Calculations with LDA in VASP gave the maximum gap near the Fermi level and change in volume per atom of 10 tellurium-doped crystals. These values are collected in the table.

```
crystal   crystal structure                                                                 defect  max. gap near the Fermi level (eV)  change in volume (%)
AlSb               wurtzite  Te-doped, +2.25% biaxial strain in the (0001) plane, cell of 36 atoms                               0.448                 -0.79
Al2BiSb                 R3m                                             Te-doped, cell of 28 atoms                               0.413                  1.08
CdSe            zinc blende                                             Te-doped, cell of 32 atoms                               0.401                  1.21
RbKIBr                  R3m                                             Te-doped, cell of 28 atoms                               2.769                  1.48
ZnCdSeS                 R3m                                             Te-doped, cell of 28 atoms                               1.021                  1.55
Cs4BrCl3               Pmmm                                             Te-doped, cell of 32 atoms                               2.978                  1.64
SnO2               P4_2/mnm                                             Te-doped, cell of 24 atoms                               0.871                  2.26
GaAlAs2                 R3m                                             Te-doped, cell of 28 atoms                               0.744                  2.37
Ga3As2P                P3m1                                             Te-doped, cell of 36 atoms                               0.705                  2.70
WS2                P6_3/mmc                                             Te-doped, cell of 24 atoms                               0.408                  3.30
```

The maximum gap near the Fermi level ranges from 0.401 eV for Te-doped CdSe to 2.978 eV for Te-doped Cs4BrCl3. No clear trend links the maximum gap near the Fermi level to the change in volume per atom in these crystals.